**Computed effective hole mass and effective electron mass: crystals that contain lithium**

This table holds calculated effective hole mass and effective electron mass of 10 crystals that contain lithium. Method: PBEsol, program: VASP 6.6.1.

| crystal | hole mass (mₑ) | electron mass (mₑ) |
|---|---|---|
| Li4AgF5 (I4/mmm) | 1.0 | 0.9 |
| KLiTe (P6_3/mmc) | 0.5 | 0.2 |
| LiAgCS3 (Cc) | 1.0 | 1.9 |
| Li5BrCl4 (I4/mmm) | 1.0 | 0.4 |
| Li2WSnS6 (R3) | 0.4 | 0.3 |
| LiZnAlF6 (P312) | 2.0 | 0.6 |
| LiNbZnO4 (P4_122) | 2.4 | 0.9 |
| Li2Ag2I2O (I4/mmm) | 0.6 | 0.2 |
| KLi3I4 (Pm-3m) | 0.7 | 0.3 |
| NaLiS2 (P-3m1) | 1.4 | 0.5 |

Effective hole mass ranges from 0.4 mₑ for Li2WSnS6 to 2.4 mₑ for LiNbZnO4. A larger effective electron mass is mostly found in crystals whose effective hole mass is larger. The trend fails for LiZnAlF6 against LiAgCS3. Effective hole mass: 2.0 mₑ and 1.0 mₑ. Effective electron mass: 0.6 mₑ and 1.9 mₑ. So LiZnAlF6 has the larger effective hole mass, yet its effective electron mass is smaller.